The table below summarises the transverse speed of sound, formation energy, longitudinal speed of sound and mean nearest-neighbour distance of 11 crystals that contain beryllium. All values were obtained from r2SCAN calculations performed in VASP 6.6.1.

| crystal | transverse speed of sound (km/s) | formation energy (eV/atom) | longitudinal speed of sound (km/s) | mean nearest-neighbour distance (Å) |
|---|---|---|---|---|
| Be2Ge (antifluorite) | 4.1 | 0.223 | 6.851 | 2.32 |
| MgBe3Te4 (P-43m) | 2.5 | -0.547 | 4.457 | 2.52 |
| BeTeO4 (I-4) | 2.2 | -1.534 | 3.568 | 1.66 |
| BeAg2SnS4 (I-42m) | 2.2 | -0.517 | 4.556 | 2.28 |
| MnBe3Se4 (P-43m) | 3.0 | -0.875 | 5.354 | 2.30 |
| BeO (P4_2/mnm) | 6.9 | -2.998 | 11.623 | 1.61 |
| BeCdGe2As4 (I-4) | 2.8 | -0.163 | 4.876 | 2.37 |
| Be2TeSe (I-42d) | 3.2 | -0.675 | 5.337 | 2.30 |
| BeSe (zinc blende) | 3.6 | -0.941 | 6.056 | 2.24 |
| MgBeCd2Te4 (P3m1) | 1.7 | -0.588 | 3.525 | 2.68 |
| Be2SiSnSb4 (I-4) | 2.7 | 0.017 | 4.592 | 2.52 |

Across the table, the transverse speed of sound spans from 1.7 km/s in MgBeCd2Te4 up to 6.9 km/s in BeO. In broad terms, the longitudinal speed of sound tends to be higher where the transverse speed of sound is higher. Comparing MgBe3Te4 with BeAg2SnS4 illustrates a departure from the trend. With a transverse speed of sound of 2.5 km/s against 2.2 km/s, MgBe3Te4 might be expected to follow the pattern, yet its longitudinal speed of sound of 4.457 km/s is lower than the 4.556 km/s found for BeAg2SnS4. Averaged over the 4 crystals that contain tellurium, the transverse speed of sound is 2.4 km/s. For the other crystals the mean is 3.6 km/s.